Calculated outward shift of the neighbours and maximum atomic spin moment for nitrogen vacancies

The table lists the outward shift of the neighbours and maximum atomic spin moment of 10 nitrogen vacancies. I calculated all values with PBEsol in VASP.

| crystal | crystal structure | defect | mean outward shift of neighbours (Å) | max. spin moment of an atom (μB) |
|---|---|---|---|---|
| Li12WMoN8 | P-4m2 | N vacancy (next to 6 Li and 1 Mo), cell of 43 atoms | 0.095 | 0.345 |
| Mg2GeSnN4 | Pc | N vacancy (site 2 of 4), cell of 31 atoms | 0.008 | 0.181 |
| Si3Ge3N8 | Pm | N vacancy (site 2 of 8), cell of 27 atoms | -0.095 | 0.168 |
| GaAlN2 | P3m1 | N vacancy (next to 3 Al and 1 Ga), cell of 35 atoms | -0.021 | 0.163 |
| ScAl2N3 | Cm | N vacancy (site 1 of 6), cell of 35 atoms | -0.071 | 0.151 |
| Zn4Si3GeN8 | P1 | N vacancy (site 2 of 8), cell of 31 atoms | -0.068 | 0.151 |
| AlGaB2N4 | Amm2 | N vacancy (next to 2 B), cell of 31 atoms | 0.245 | 0.140 |
| AlN | wurtzite | N vacancy, cell of 47 atoms | -0.019 | 0.086 |
| Al2GaN3 | Cm | N vacancy (site 2 of 6), cell of 35 atoms | -0.014 | 0.051 |
| Mg3H3N | Pm-3m | N vacancy, cell of 55 atoms | 0.024 | 0.020 |

The outward shift of the neighbours is largest for the N vacancy in AlGaB2N4 (0.245 Å) and smallest for the N vacancy in Si3Ge3N8 (-0.095 Å). There is no clear trend linking the outward shift of the neighbours to the maximum atomic spin moment in these results. Crystals that contain gallium (3 of them) average 0.070 Å in outward shift of the neighbours, while the others average -0.018 Å.